### Debye temperature and Poisson's ratio of crystals that contain phosphorus

This table shows the Debye temperature and Poisson's ratio of 9 crystals that contain phosphorus. None of the values is measured: all were calculated in UPET with PET-OMat-S.

| crystal | elastic Debye temperature (K) | Poisson's ratio |
|---|---|---|
| TaNb4P5 (Amm2) | 528 | 0.239 |
| InBPN (R3m) | 498 | 0.270 |
| Al3GaIn4As4P4 (P1) | 321 | 0.266 |
| Al2Ga3Sb3P2 (Cm) | 310 | 0.247 |
| CsMg4P3 (P4/mmm) | 298 | 0.242 |
| In4AsP3 (P-43m) | 275 | 0.271 |
| Sr2ZnAsP (Cmc2_1) | 275 | 0.246 |
| Cd2Sn2As3P (C2) | 230 | 0.289 |
| Y2AlGaP4 (Cm) | 215 | 0.379 |

- Of all the crystals listed, Y2AlGaP4 has the highest Poisson's ratio, at 0.379. The lowest Poisson's ratio belongs to TaNb4P5, at 0.239.
- If we compare the Debye temperature with the Poisson's ratio, we see a general tendency for a higher Debye temperature to come with a lower Poisson's ratio.
- We should not read too much into this tendency. For InBPN the Debye temperature is 498 K and for CsMg4P3 it is 298 K, so InBPN has the higher Debye temperature. Its Poisson's ratio, however, is higher, at 0.270 against 0.242.
- The tendency does not hold for Al3GaIn4As4P4 and Sr2ZnAsP either. Of the two, Al3GaIn4As4P4 has the higher Debye temperature, 321 K against 275 K for Sr2ZnAsP, while its Poisson's ratio, 0.266, is higher than the 0.246 found for Sr2ZnAsP.
- The mean Poisson's ratio is 0.297 for the 3 crystals that contain gallium, and 0.260 for those that do not.